## Mean nearest-neighbour distance and density of crystals that contain cadmium

The table contains 7 crystals that contain cadmium together with their mean nearest-neighbour distance and density, which were calculated with PBE+rVV10L in VASP. The mean atomic mass followed from the formula and was therefore not one of the calculated results.

```
crystal            mean nearest-neighbour distance (Å)  density (g/cm³)  mean atomic mass (u)
CdO (rock salt)                                 2.3794            7.915                    64
CdTe (rock salt)                                3.0436            7.068                   120
Cd2TeSe (P4mm)                                  2.7746            6.494                   108
CdSnSb2 (P3m1)                                  2.8197            5.532                   119
CdSe (wurtzite)                                 2.6678            5.428                    96
CdS (wurtzite)                                  2.5525            4.677                    72
CaLi4CdSi2 (R-3m)                               2.7029            2.886                    30
```

I found that a larger mean nearest-neighbour distance usually went together with a higher mean atomic mass. The trend was broken by CaLi4CdSi2 and CdS: although the mean nearest-neighbour distance of CaLi4CdSi2 (2.7029 Å) was larger than that of CdS (2.5525 Å), its mean atomic mass (30 u) was lower than that of CdS (72 u). CdTe came out with the largest mean nearest-neighbour distance, 3.0436 Å, and CdO with the smallest mean nearest-neighbour distance, 2.3794 Å.